# Volume per atom and maximum atomic spin moment of crystals that contain oxygen

The table holds volume per atom and maximum atomic spin moment for 9 crystals that contain oxygen. The values come from PBEsol calculations run in GPAW 26.7.0.

| crystal | structure | volume per atom (Å³) | max. spin moment of an atom (μB) |
|---|---|---|---|
| Fe7O8 | R-3m | 9.84 | 3.58 |
| Mg2VFeO6 | P4/mmm | 10.14 | 2.22 |
| LaAl2FeO6 | Fm-3m | 10.23 | 3.72 |
| Al2RuBiO6 | R3 | 10.49 | 0.74 |
| Ti3TaO8 | Immm | 10.77 | 0.14 |
| BaSrCo2O6 | P4/mmm | 11.31 | 1.88 |
| HfRuPb2O6 | Fm-3m | 12.97 | 1.36 |
| Na4CuO3 | Cc | 14.33 | 0.45 |
| LaFeAsO | P4/nmm | 16.75 | 0.00 |

Where the volume per atom is larger, the maximum atomic spin moment is mostly smaller. BaSrCo2O6 and Al2RuBiO6 do not fit. The volume per atom is larger for BaSrCo2O6 (11.31 Å³ against 10.49 Å³), while the maximum atomic spin moment of BaSrCo2O6 is larger (1.88 μB against 0.74 μB). The trend fails for HfRuPb2O6 and Ti3TaO8 as well: although HfRuPb2O6 has the larger volume per atom of the two (12.97 Å³, compared with 10.77 Å³ for Ti3TaO8), its maximum atomic spin moment of 1.36 μB is larger than the 0.14 μB of Ti3TaO8. Of all entries, LaAl2FeO6 has the largest maximum atomic spin moment, at 3.72 μB, and LaFeAsO the smallest, at 0.00 μB. Averaged over the 4 crystals that contain iron, the maximum atomic spin moment is 2.38 μB. For the remaining crystals it is 0.91 μB. The volume per atom hardly separates Mg2VFeO6 (10.14 Å³) from LaAl2FeO6 (10.23 Å³). Their maximum atomic spin moment does: 2.22 μB against 3.72 μB. Calculations of this kind do not show whether all of these crystals can be made. Some exist only on paper.